Point defects in crystals that contain cobalt: substitution energy and change in volume per atom

The table lists the substitution energy and change in volume per atom of 10 point defects in crystals that contain cobalt, as calculated with HSE06 in the unnamed code.

| crystal | crystal structure | defect | substitution energy (eV) | change in volume (%) |
|---|---|---|---|---|
| CoSi2 | fluorite | Ga-doped, cell of 24 atoms | 1.907 | 3.420 |
| FeCo2Si | Heusler | Sn-doped, cell of 32 atoms | 1.747 | 2.626 |
| TiCo2 | cubic Laves | Hf-doped, cell of 24 atoms | -0.188 | 1.518 |
| AlCo | CsCl type | Cu-doped, cell of 32 atoms | 1.220 | 1.121 |
| V3Co | Pm-3n | Cu-doped, cell of 32 atoms | 0.841 | 0.652 |
| CoSn2 | I4/mcm | Sb-doped, cell of 24 atoms | 0.177 | 0.064 |
| TiCoSi | P-62m | Fe-doped, cell of 27 atoms | 0.977 | 0.059 |
| Ti4Co7Ge6 | Im-3m | Al-doped, cell of 34 atoms | -0.233 | -0.014 |
| CoPtO2 | R-3m | Al-doped, cell of 28 atoms | -2.797 | -0.531 |
| Hf4Co7Ge6 | Im-3m | Ti-doped, cell of 34 atoms | 0.430 | -0.947 |

The largest change in volume per atom in the table is found for Ga-doped CoSi2 (3.420 %), the smallest for Ti-doped Hf4Co7Ge6 (-0.947 %). Where the substitution energy is higher, the change in volume per atom is usually larger too. This does not hold for Fe-doped TiCoSi and Hf-doped TiCo2. The substitution energy of Fe-doped TiCoSi is higher, 0.977 eV against -0.188 eV, while its change in volume per atom is smaller, 0.059 % against 1.518 %. The energies listed are for neutral defects. Atoms are taken as exchanged with the pure elements.